### On the Fermi velocity and formation energy of crystals of space group R-3m

This section records the Fermi velocity and formation energy calculated for 14 crystals of space group R-3m. All values came from LDA calculations carried out in GPAW 26.7.0.

| crystal | mean Fermi velocity (×10⁵ m/s) | formation energy (eV/atom) |
|---|---|---|
| PbC | 7.7 | 1.03 |
| WMo | 6.9 | 0.40 |
| RhPb | 6.5 | 0.11 |
| PtIr | 5.0 | 0.09 |
| Fe3Co | 3.4 | 0.03 |
| NiPt | 3.3 | -0.02 |
| GaInTe2 | 9.7 | -0.26 |
| Zn2TeSe | 6.4 | -0.27 |
| AlNi | 6.7 | -0.43 |
| Hf2BC | 6.0 | -0.72 |
| TaSe2 | 5.5 | -0.82 |
| Hf2AsC | 6.0 | -1.00 |
| Ti2CN | 6.2 | -1.56 |
| Hf2CN | 9.1 | -1.64 |

Knowing the formation energy of a crystal in this table gave little indication of its Fermi velocity. No crystal in the table exceeded PbC in formation energy (1.03 eV/atom), and none fell below Hf2CN (-1.64 eV/atom). Averaged over the 3 crystals that contain hafnium, the formation energy was -1.12 eV/atom, and over the remaining ones -0.15 eV/atom.